Results for crystals that contain barium: band gap and effective electron mass

The band gap and effective electron mass of 16 crystals that contain barium were computed at the r2SCAN level with GPAW 26.7.0. The table below collects the results.

```
crystal     structure  band gap (eV)  electron mass (mₑ)
BaHfSO2        P4/mmm            2.5                0.41
BaSrZrTiO6      F-43m            2.8                0.65
BaCaTi2O6      P4/mmm            2.2                0.62
BaSrZrSnO6      F-43m            5.0                0.46
BaSrMn2O6       P-6m2            1.2                0.95
BaZrAl2O6      P4/mmm            2.1                0.65
Ba2BiSbO6       Fm-3m            2.2                0.33
BaSrTi2O6        Pmm2            2.4                0.69
Ba3Zr2TiO9     P4/mmm            2.2                0.77
Ba2Na2CS        P-6m2            0.5                0.25
BaO         rock salt            2.4                0.48
Ba2ZrPbO6        I4/m            2.7                0.37
BaHfSi3O9       P-6c2            5.3                0.65
KBaZrNbO6       F-43m            2.8                0.51
BaTi2SnO6        Amm2            2.0                0.96
Ba2Li2CS        P-6m2            0.7                0.34
```

The effective electron mass showed no clear dependence on band gap across the table. The mean band gap was 1.2 eV for the 3 crystals that contain sulfur, and 2.7 eV for the rest. The largest band gap was found for BaHfSi3O9, at 5.3 eV. The smallest band gap belonged to Ba2Na2CS, at 0.5 eV.

It was not shown by calculations of this kind that all of these crystals can be made, and some exist only on paper.